## Computed defect formation energy and maximum shift of a host atom of point defects in crystals that contain tungsten

For 17 point defects in crystals that contain tungsten, I calculated the defect formation energy and maximum shift of a host atom with MACE-MPA-0 in MACE 0.3.16, and the results are in the table below.

```
crystal	crystal structure	defect	defect formation energy (eV)	max. shift of a host atom (Å)
NbW2Mo2	I4mm	Nb vacancy, cell of 24 atoms	4.15	0.0
TaWMo2	Heusler	Ta vacancy, cell of 31 atoms	3.81	0.0
TiW	CsCl type	W-on-Ti antisite, cell of 32 atoms	-1.01	0.0
Nb2WCN2	Amm2	N vacancy (next to 2 Nb and 4 W), cell of 29 atoms	2.10	0.1
W5MoN6	Pmm2	N vacancy (site 3 of 4), cell of 23 atoms	1.33	0.1
Ti7WC4	R3m	C interstitial, cell of 25 atoms	-1.85	0.1
TaWMo2P4	Cm	P vacancy (next to 3 Mo and 3 W), cell of 23 atoms	2.57	0.1
TiAl6W	P4/mmm	W vacancy, cell of 31 atoms	0.98	0.1
TaW7N8	Pm	N vacancy (site 8 of 8), cell of 31 atoms	1.49	0.1
NbCrW2P2	P4mm	Cr-on-Nb antisite, cell of 24 atoms	0.89	0.1
TaNbWC3	I4mm	W-on-Ta antisite, cell of 30 atoms	1.79	0.1
TaWN2	P-6m2	W vacancy, cell of 35 atoms	0.03	0.1
TaWAs4	Cm	As-on-W antisite, cell of 36 atoms	2.02	0.2
W3Si4Ge2	Fmm2	Si vacancy (next to 4 Ge, 1 Si and 5 W), cell of 26 atoms	1.43	0.2
ZrWN2	P-6	W vacancy (site 3 of 3), cell of 35 atoms	1.59	0.3
NbWS4	–	S vacancy (next to 1 Nb and 2 W), sheet, cell of 35 atoms	2.40	0.4
WN	WC type	B interstitial, cell of 37 atoms	4.81	0.7
```

Of all the crystals here, the B interstitial in WN has the highest defect formation energy (4.81 eV) and the C interstitial in Ti7WC4 the lowest (−1.85 eV). The maximum shift of a host atom and the defect formation energy don't seem to be related in any clear way here. On average, the defect formation energy is −0.63 eV for the 3 crystals that contain titanium and 2.17 eV for the others. The defects are neutral, and their energies are for atoms exchanged with the pure elements.